We ran PBEsol in the unnamed plane-wave code on 9 crystals of two elements. What came out is the shortest interatomic distance, width of the top valence band and volume per atom you see in the table. The mean atomic mass isn't a calculated result. It follows straight from the formula.

```
crystal,structure,shortest distance (Å),top valence band width (eV),mean atomic mass (u),volume per atom (Å³)
GeF4,I-43m,1.70,0.39,30,17.9
BAs,zinc blende,2.06,5.27,43,13.6
HfO2,fluorite,2.18,1.88,70,10.7
NaF,rock salt,2.31,0.58,21,12.4
PbF2,fluorite,2.55,2.08,82,17.1
CuI,zinc blende,2.57,1.74,95,26.2
MoTe2,2H-MoS2 type,2.69,1.19,117,22.7
PbI2,CdI2 type,3.18,1.30,154,38.4
SrTe,rock salt,3.30,1.58,108,36.0
```

Which crystal has the largest volume per atom? That's PbI2, at 38.4 Å³. The smallest belongs to HfO2, at 10.7 Å³. Now compare the mean atomic mass with the volume per atom. A higher mean atomic mass mostly comes with a larger volume per atom. The trend isn't perfect. Compare HfO2 with GeF4. Mean atomic mass: 70 u and 30 u. Volume per atom: 10.7 Å³ and 17.9 Å³. So HfO2 has the higher mean atomic mass, but its volume per atom is smaller. Now group them. Crystals that contain fluorine: 3 of them, mean volume per atom 15.8 Å³. All the others: mean volume per atom 24.6 Å³.